Below are the elastic constant C33, formation energy and mean nearest-neighbour distance of 9 crystals of space group P4/nmm. All values were calculated with PET-OMat-S using UPET.

```
crystal,C33 (GPa),formation energy (eV/atom),mean nearest-neighbour distance (Å)
NiPtAs,236.00,-0.168,2.4353
VSiGe,238.67,-0.243,2.6001
ThAsTe,111.51,-1.171,3.1194
KNaTe,27.10,-1.014,3.2878
ThSbTe,118.22,-1.049,3.2398
ZrTiGe,253.20,-0.446,2.6492
ZrS,135.59,-1.478,2.6238
CoRu,284.60,0.162,2.5249
ThBiTe,113.87,-0.896,3.2610
```

Elastic constant C33 ranges from 27.10 GPa for KNaTe to 284.60 GPa for CoRu. Mean nearest-neighbour distance and elastic constant C33 tend to move in opposite directions here: a higher elastic constant C33 mostly comes with a smaller mean nearest-neighbour distance. Not every pair follows this. For ZrTiGe, the elastic constant C33 is higher than for NiPtAs (253.20 GPa against 236.00 GPa), but the mean nearest-neighbour distance is larger (2.6492 Å against 2.4353 Å). The series ThAsTe 111.51 GPa, ThSbTe 118.22 GPa, ThBiTe 113.87 GPa changes one element down a group, yet the elastic constant C33 does not move steadily either way.